# Band gaps of crystals of two elements

Calculated values of the band gaps are reported for 7 crystals of two elements. VASP 6.6.1 was used throughout, with EV93 as the method. The structures used here were obtained from a preceding relaxation with r2SCAN+D3(BJ). The mean atomic mass in the table is not a result of the calculations but follows directly from the chemical formula.

| crystal | structure | mean atomic mass (u) | band gap (eV) |
|---|---|---|---|
| MoSe2 | P6_3/mmc | 85 | 1.0 |
| ZrSe2 | R-3m | 83 | 0.6 |
| NbSe2 | P6_3/mmc | 84 | 0.0 |
| ZrO2 | R-3m | 41 | 4.2 |
| ZrTe2 | R-3m | 115 | 0.0 |
| RuO4 | C2/c | 33 | 2.5 |
| ZrS2 | R-3m | 52 | 1.2 |

Down the group, the band gap decreases monotonically: ZrO2 4.2 eV, ZrS2 1.2 eV, ZrSe2 0.6 eV, ZrTe2 0.0 eV. A higher mean atomic mass is generally accompanied by a smaller band gap, although the trend is not strict.

A deviation is observed for MoSe2 compared with ZrSe2. Its mean atomic mass is higher (85 u against 83 u), but its band gap (1.0 eV) is larger than that of ZrSe2 (0.6 eV). The mean band gap amounts to 0.5 eV for the 3 crystals that contain selenium and to 2.0 eV for the others.